Calculated surface energy and work function of films with (100) faces

The table lists the surface energy and work function of 10 films with (100) faces, calculated with PBEsol in Quantum ESPRESSO 7.5.

| crystal | crystal structure | film | surface energy (J/m²) | work function (eV) |
|---|---|---|---|---|
| TiNbO4(100) | Imm2 | 5.9 Å | 0.432 | 3.773 |
| InSb(100) | Imm2 | 8.4 Å | 0.460 | 4.452 |
| AlGa2As2N(100) | I-4m2 | 5.6 Å | 0.786 | 4.731 |
| Au3Bi(100) | Pmmn | 6.8 Å | 0.909 | 4.542 |
| NaPd3(100) | I4/mmm | 7.9 Å | 1.027 | 4.065 |
| CaPd2P2(100) | I4/mmm | 6.2 Å | 1.122 | 4.085 |
| RuO2(100) | P4_2/mnm | 4.5 Å | 1.700 | 5.401 |
| YSc3In2N6(100) | C2/m | 4.9 Å | 2.319 | 4.232 |
| ZrTa2(100) | I4/mmm | 6.7 Å | 2.325 | 3.736 |
| CoB(100) | Pnma | 10.2 Å | 3.535 | 4.438 |

Sorting by the work function gives no clear order in the surface energy.